**Calculated distance to the site's neighbours, change in volume per atom and maximum gap near the Fermi level of mercury-doped crystals**

This table holds 9 mercury-doped crystals. The distance to the site's neighbours, change in volume per atom and maximum gap near the Fermi level shown for each were calculated with r2SCAN in VASP.

```
crystal      crystal structure                      defect  mean distance to neighbours (Å)  change in volume (%)  max. gap near the Fermi level (eV)
Al3Ga2InSb6               P3m1  Hg-doped, cell of 36 atoms                           2.7844                 0.711                                0.24
Cd2TeSe                    R3m  Hg-doped, cell of 28 atoms                           2.7763                 0.116                                0.55
BAs                zinc blende  Hg-doped, cell of 32 atoms                           2.4332                 5.155                                0.97
AuPS4                      I-4  Hg-doped, cell of 24 atoms                           2.5651                 3.126                                1.02
AlIn3P4                  P-43m  Hg-doped, cell of 32 atoms                           2.5514                 1.285                                1.39
AlInAsP                   Pmm2  Hg-doped, cell of 32 atoms                           2.5914                 1.306                                1.40
AlGa2InP4                P-42m  Hg-doped, cell of 32 atoms                           2.5331                 1.230                                1.60
CdP2                    Pna2_1  Hg-doped, cell of 24 atoms                           2.5898                -0.162                                1.60
Li2WSnO6                    R3  Hg-doped, cell of 40 atoms                           2.1877                 3.863                                2.98
```

A larger distance to the site's neighbours tends to come with a smaller change in volume per atom here, although the pattern is not strict. There are exceptions, such as Hg-doped Al3Ga2InSb6 and Hg-doped CdP2: Hg-doped Al3Ga2InSb6 has the larger distance to the site's neighbours (2.7844 Å against 2.5898 Å), yet its change in volume per atom is larger (0.711 % against -0.162 %). The same happens with Hg-doped AuPS4 and Hg-doped AlGa2InP4. Although the distance to the site's neighbours of Hg-doped AuPS4 is larger than that of Hg-doped AlGa2InP4 (2.5651 Å and 2.5331 Å), the change in volume per atom of Hg-doped AuPS4 is larger: 3.126 % compared with 1.230 %. Of all entries, Hg-doped BAs has the largest change in volume per atom, at 5.155 %, and Hg-doped CdP2 the smallest, at -0.162 %.